Calculations with PBE0 in VASP gave the band gaps shown below for 9 crystals of space group Pbcn. The geometries used here come from an earlier relaxation with r2SCAN. Unlike the other columns, the mean atomic mass is fixed by the formula alone.

| crystal | mean atomic mass (u) | band gap (eV) |
|---|---|---|
| PbSe2 | 121.71 | 1.28 |
| In2O3 | 55.53 | 3.22 |
| SnO2 | 50.24 | 3.82 |
| TiO2 | 26.62 | 4.87 |
| Ga2O3 | 37.49 | 5.01 |
| Sc2O3 | 27.58 | 6.15 |
| Y2O3 | 45.16 | 6.74 |
| ZrO2 | 41.07 | 6.75 |
| Al2O3 | 20.39 | 8.30 |

The band gap ranges from 1.28 eV for PbSe2 to 8.30 eV for Al2O3. As a rule, the mean atomic mass is lower for the crystals whose band gap is larger. Y2O3 departs from the tendency relative to TiO2: a larger band gap (6.74 eV against 4.87 eV) with a higher mean atomic mass (45.16 u against 26.62 u). Series with one element exchanged down a group: Al2O3 8.30 eV, Ga2O3 5.01 eV, In2O3 3.22 eV. The band gap falls at each step.